Calculated values of density, Young's modulus and longitudinal speed of sound for crystals that contain rubidium

The density, Young's modulus and longitudinal speed of sound of 7 crystals that contain rubidium are listed in the table below. All values were calculated with PET-OMat-S in UPET.

| crystal | structure | density (g/cm³) | Young's modulus (GPa) | longitudinal speed of sound (km/s) |
|---|---|---|---|---|
| RbLaV2O6 | Fm-3m | 5.79 | 199.15 | 6.821 |
| Cs3RbAu7Sn2 | R3m | 8.19 | 29.78 | 2.389 |
| Rb5Cd2As3 | I4/mmm | 4.18 | 26.21 | 2.775 |
| Rb4MoSeS3 | R3m | 3.19 | 17.47 | 2.645 |
| RbKSr6 | P-6m2 | 2.27 | 10.95 | 2.462 |
| RbKBaSr5 | Amm2 | 2.38 | 9.84 | 2.319 |
| Rb2Sn4Br5Cl5 | Cm | 3.74 | 9.32 | 1.749 |

The highest density in the table is found for Cs3RbAu7Sn2 (8.19 g/cm³), and the lowest density for RbKSr6 (2.27 g/cm³). Crystals with a higher density tend to have a higher Young's modulus as well. An exception to this tendency is provided by Rb2Sn4Br5Cl5 and RbKSr6: Rb2Sn4Br5Cl5 has the higher density of the two (3.74 g/cm³ against 2.27 g/cm³), yet its Young's modulus (9.32 GPa) is lower than that of RbKSr6 (10.95 GPa).